# Computed maximum atomic spin moment and gap between filled and empty levels for point defects in crystals that contain yttrium

The table below lists the maximum atomic spin moment and gap between filled and empty levels of 11 point defects in crystals that contain yttrium. All values were calculated with LDA in CP2K 2026.2. The atomic positions and cell shapes were taken from an earlier relaxation with PBE.

| crystal | crystal structure | defect | max. spin moment of an atom (μB) | gap between filled and empty levels (eV) |
|---|---|---|---|---|
| YScSi2O7 | C2 | Fe-doped, cell of 33 atoms | 3.121 | 0.57 |
| Y2SiGeO7 | Cm | N-doped, cell of 33 atoms | 0.861 | 0.84 |
| YGa9In2N12 | P1 | Ga vacancy (site 4 of 9), cell of 23 atoms | 0.747 | 0.25 |
| YAlIn2N4 | P3m1 | In vacancy (site 2 of 2), +1.5% biaxial strain in the (0001) plane, cell of 31 atoms | 0.738 | 0.11 |
| YAl2InN4 | P3m1 | In vacancy, cell of 31 atoms | 0.736 | 0.08 |
| Y2GaInN4 | P-42m | In vacancy, cell of 31 atoms | 0.597 | 0.02 |
| YSc2Al2InN6 | P1 | 5.56% C | 0.564 | 0.29 |
| YAlO3 | R32 | Y vacancy, cell of 39 atoms | 0.443 | 0.02 |
| LaYAl2O6 | R32 | Y vacancy, cell of 39 atoms | 0.329 | 0.00 |
| Y3In2N5 | R-3m | Pb-doped, cell of 30 atoms | 0.227 | 0.00 |
| Y2O3 | R-3c | Hg-doped, cell of 30 atoms | 0.147 | 0.00 |

On the whole, the gap between filled and empty levels increased with the maximum atomic spin moment, so that crystals with a larger maximum atomic spin moment mostly had a larger gap between filled and empty levels. An exception to this tendency was the In vacancy in YAlIn2N4: its maximum atomic spin moment was larger than that of YSc2Al2InN6 with 5.56% C (0.738 μB against 0.564 μB), yet its gap between filled and empty levels was smaller (0.11 eV against 0.29 eV).